# Table of band gaps for crystals of space group Pm that contain nitrogen

Here are the band gaps of 6 crystals of space group Pm that contain nitrogen, as obtained from PBE calculations with GPAW 26.7.0. These runs start from structures that had already been relaxed with LDA. Unlike the other columns, the mean atomic mass comes from the formula, not from the calculations.

| crystal | band gap (eV) | mean atomic mass (u) |
|---|---|---|
| Si5GeN8 | 4.221 | 23.2 |
| GaAlN2 | 3.113 | 31.2 |
| Ge2SiN4 | 3.192 | 32.8 |
| Nb3AlGa2N8 | 0.554 | 39.8 |
| HfGe3Sn4N8 | 0.902 | 61.5 |
| Hf3GeSn4N8 | 1.283 | 74.7 |

Nb3AlGa2N8 sits at the low end with a band gap of 0.554 eV, and Si5GeN8 at the high end with 4.221 eV. There is a tendency for the mean atomic mass to be lower where the band gap is larger. The trend breaks for Hf3GeSn4N8 and Nb3AlGa2N8. Although Hf3GeSn4N8 has the larger band gap of the two (1.283 eV and 0.554 eV), its mean atomic mass is higher, at 74.7 u against 39.8 u.